Platinum-doped crystals that contain oxygen compared by change in volume per atom, gap between filled and empty levels and maximum atomic spin moment

The following 11 platinum-doped crystals that contain oxygen were calculated with r2SCAN, using the unnamed code. For each crystal the table shows the change in volume per atom, gap between filled and empty levels and maximum atomic spin moment.

```
crystal    crystal structure                      defect  change in volume (%)  gap between filled and empty levels (eV)  max. spin moment of an atom (μB)
BiFeO3                   R3c  Pt-doped, cell of 40 atoms                  0.72                                      0.00                             3.881
Ni2SiO4               spinel  Pt-doped, cell of 28 atoms                  3.70                                      0.79                             1.694
SrNi4O8                 R-3m  Pt-doped, cell of 26 atoms                  2.05                                      0.00                             1.681
MgO                rock salt  Pt-doped, cell of 54 atoms                  1.55                                      1.74                             1.282
ZnO                 wurtzite  Pt-doped, cell of 36 atoms                  1.09                                      0.63                             1.050
SiO2                P4_12_12  Pt-doped, cell of 24 atoms                  3.69                                      0.45                             0.810
LiNbO3                   R3c  Pt-doped, cell of 70 atoms                  1.37                                      0.00                             0.737
Nb2O5                   C2/c  Pt-doped, cell of 28 atoms                 -0.94                                      0.66                             0.567
AuPO4                   C2/c  Pt-doped, cell of 36 atoms                 -0.07                                      0.55                             0.505
AlCuO2              P6_3/mmc  Pt-doped, cell of 32 atoms                  0.60                                      0.00                             0.210
GaInCu2O4              P-3m1  Pt-doped, cell of 32 atoms                  0.32                                      0.08                             0.202
```

The maximum atomic spin moment and the change in volume per atom tend to go together in this table: a larger maximum atomic spin moment usually comes with a larger change in volume per atom. Pt-doped BiFeO3 and Pt-doped SiO2 go against this trend. Pt-doped BiFeO3 has the larger maximum atomic spin moment of the two (3.881 μB against 0.810 μB), yet its change in volume per atom (0.72 %) is smaller than that of Pt-doped SiO2 (3.69 %). Of all the crystals listed, Pt-doped Ni2SiO4 has the largest change in volume per atom, at 3.70 %. The smallest value belongs to Pt-doped Nb2O5, at -0.94 %.